Mean nearest-neighbour distance, minimum direct gap and density of crystals of space group Pnma that contain oxygen

The table lists the mean nearest-neighbour distance, minimum direct gap and density of 8 crystals of space group Pnma that contain oxygen, as calculated with PBEsol in ABINIT 10.8.3.

| crystal | mean nearest-neighbour distance (Å) | minimum direct gap (eV) | density (g/cm³) |
|---|---|---|---|
| Li2HClO | 1.6115 | 5.219 | 1.5 |
| KClO3 | 1.7552 | 5.563 | 2.3 |
| LiClO3 | 1.6042 | 4.919 | 2.5 |
| TiO2 | 1.8226 | 3.333 | 2.7 |
| CsClO3 | 1.8220 | 5.553 | 3.2 |
| MgGeO3 | 1.9252 | 3.115 | 5.2 |
| SrZrO3 | 2.1719 | 3.773 | 5.5 |
| NaTaO3 | 2.0606 | 2.720 | 7.2 |

The largest minimum direct gap in the table is found for KClO3 (5.563 eV), the smallest for NaTaO3 (2.720 eV). A higher density is in general accompanied by a smaller minimum direct gap. An exception is formed by CsClO3 and LiClO3: CsClO3 has the higher density (3.2 g/cm³ against 2.5 g/cm³), yet its minimum direct gap is larger (5.553 eV against 4.919 eV).